The maximum atomic spin moment and maximum gap near the Fermi level in this table rest on calculations with r2SCAN in VASP and cover 11 point defects in crystals that contain niobium. A separate method, PBE, supplies the relaxed crystal structures used here.

```
crystal    crystal structure                               defect  max. spin moment of an atom (μB)  max. gap near the Fermi level (eV)
NbVO5                     Cm     V interstitial, cell of 29 atoms                             1.314                                1.41
LiNbMnO4              P4_322  Li-on-Mn antisite, cell of 28 atoms                             4.464                                1.42
TaNbO5                  P2/m            N-doped, cell of 28 atoms                             0.536                                1.46
NbTl3Se4               I-43m           Mo-doped, cell of 32 atoms                             0.827                                1.64
Li2TaNbO6                 R3         Nb vacancy, cell of 39 atoms                             0.875                                1.76
YNbO4                   P2_1     Y interstitial, cell of 25 atoms                             0.585                                1.96
K2TaNbO6              P4/mmm          K vacancy, cell of 29 atoms                             0.074                                2.11
KNbO3                    R3m           Ti-doped, cell of 35 atoms                             0.091                                2.61
NaLiNb2O6                 R3                               25% Ti                             0.172                                3.25
Y2TaNbO8                  C2           Ba-doped, cell of 24 atoms                             0.152                                4.11
LaNbO4                I4_1/a           Ba-doped, cell of 24 atoms                             0.092                                4.50
```

Crystals with a larger maximum gap near the Fermi level tend to have a smaller maximum atomic spin moment, though not in every case. Ba-doped Y2TaNbO8 runs against this trend. Its maximum gap near the Fermi level is larger than that of the K vacancy in K2TaNbO6 (4.11 eV against 2.11 eV), yet its maximum atomic spin moment is larger (0.152 μB against 0.074 μB). The Nb vacancy in Li2TaNbO6 and N-doped TaNbO5 also break the tendency. The maximum gap near the Fermi level of the Nb vacancy in Li2TaNbO6 is larger (1.76 eV against 1.46 eV), but its maximum atomic spin moment is larger, at 0.875 μB against 0.536 μB. With maximum gaps near the Fermi level of 1.41 eV and 1.42 eV, the V interstitial in NbVO5 and the Li-on-Mn antisite in LiNbMnO4 are close in maximum gap near the Fermi level. Their maximum atomic spin moments, 1.314 μB and 4.464 μB, are not. The maximum gap near the Fermi level ranges from 1.41 eV for the V interstitial in NbVO5 to 4.50 eV for Ba-doped LaNbO4.